Surface energy and mean nearest-neighbour distance for a set of films with (311) faces

This table covers 8 films with (311) faces. For each, it gives the surface energy and mean nearest-neighbour distance, calculated with EAM in LAMMPS.

<table>
<tr><th>crystal</th><th>crystal structure</th><th>film</th><th>surface energy (J/m²)</th><th>mean nearest-neighbour distance (Å)</th></tr>
<tr><td>FeNi3(311)</td><td>Cu3Au type</td><td>6.3 Å</td><td>2.1</td><td>2.42</td></tr>
<tr><td>Cu(311)</td><td>fcc</td><td>9.7 Å</td><td>1.4</td><td>2.51</td></tr>
<tr><td>CuAu3(311)</td><td>Cu3Au type</td><td>7.2 Å</td><td>1.5</td><td>2.60</td></tr>
<tr><td>Ru(311)</td><td>fcc</td><td>9.2 Å</td><td>3.0</td><td>2.68</td></tr>
<tr><td>Au(311)</td><td>fcc</td><td>11.1 Å</td><td>1.5</td><td>2.74</td></tr>
<tr><td>Ag(311)</td><td>fcc</td><td>7.3 Å</td><td>0.8</td><td>2.84</td></tr>
<tr><td>Al(311)</td><td>fcc</td><td>8.5 Å</td><td>1.0</td><td>2.84</td></tr>
<tr><td>Mg(311)</td><td>fcc</td><td>5.4 Å</td><td>0.4</td><td>3.11</td></tr>
</table>

A trend links the two properties. When the surface energy is higher, the mean nearest-neighbour distance is usually smaller. An exception is Ru(311). Its surface energy of 3.0 J/m² is higher than the 1.4 J/m² of Cu(311). Its mean nearest-neighbour distance of 2.68 Å is larger than the 2.51 Å of Cu(311). The largest mean nearest-neighbour distance in the table belongs to Mg(311) (3.11 Å). The smallest mean nearest-neighbour distance belongs to FeNi3(311) (2.42 Å).